Substitution energy, change in volume per atom and distance to the site's neighbours for a set of indium-doped crystals that contain nitrogen

In this exercise we work with 9 indium-doped crystals that contain nitrogen, whose substitution energy, change in volume per atom and distance to the site's neighbours were computed at the PET-OMat-S level in UPET.

```json
[
  {"crystal": "Ba3LiN", "crystal structure": "P6_3/mmc", "defect": "In-doped, cell of 30 atoms", "substitution energy (eV)": -1.0, "change in volume (%)": -2.02, "mean distance to neighbours (Å)": 4.15},
  {"crystal": "MgGePb2N4", "crystal structure": "I-4", "defect": "In-doped, cell of 32 atoms", "substitution energy (eV)": 0.8, "change in volume (%)": 1.84, "mean distance to neighbours (Å)": 2.18},
  {"crystal": "MgGa2SiN4", "crystal structure": "I-42m", "defect": "In-doped, cell of 40 atoms", "substitution energy (eV)": 1.4, "change in volume (%)": 1.69, "mean distance to neighbours (Å)": 2.14},
  {"crystal": "Ge2SiN4", "crystal structure": "R3m", "defect": "In-doped, cell of 28 atoms", "substitution energy (eV)": 2.4, "change in volume (%)": 4.10, "mean distance to neighbours (Å)": 2.04},
  {"crystal": "TaMoN2", "crystal structure": "P-6", "defect": "In-doped, cell of 36 atoms", "substitution energy (eV)": 2.7, "change in volume (%)": 1.46, "mean distance to neighbours (Å)": 2.27},
  {"crystal": "MnSiN2", "crystal structure": "Pna2_1", "defect": "In-doped, cell of 32 atoms", "substitution energy (eV)": 3.4, "change in volume (%)": 2.80, "mean distance to neighbours (Å)": 2.13},
  {"crystal": "MoN", "crystal structure": "P6_3mc", "defect": "In-doped, cell of 32 atoms", "substitution energy (eV)": 3.8, "change in volume (%)": 1.94, "mean distance to neighbours (Å)": 2.31},
  {"crystal": "Si5GeN8", "crystal structure": "Pm", "defect": "In-doped, cell of 42 atoms", "substitution energy (eV)": 5.0, "change in volume (%)": 3.30, "mean distance to neighbours (Å)": 2.04},
  {"crystal": "LiSi2N3", "crystal structure": "Cmc2_1", "defect": "In-doped, cell of 36 atoms", "substitution energy (eV)": 5.2, "change in volume (%)": 4.24, "mean distance to neighbours (Å)": 2.09}
]
```

As a rule, though not without exceptions, a larger change in volume per atom goes with a smaller distance to the site's neighbours in this table. In-doped MoN runs against this trend. Its change in volume per atom is larger than that of In-doped MgGa2SiN4 (1.94 % against 1.69 %), yet its distance to the site's neighbours is larger (2.31 Å against 2.14 Å). Among the crystals, 5 contain silicon. Their mean change in volume per atom is 3.23 %, while that of the others is 0.80 %. Reading down the column, In-doped LiSi2N3 has the largest change in volume per atom, 4.24 %, and In-doped Ba3LiN the smallest, -2.02 %.

For these neutral defects, the energies correspond to exchanging atoms with the pure elements.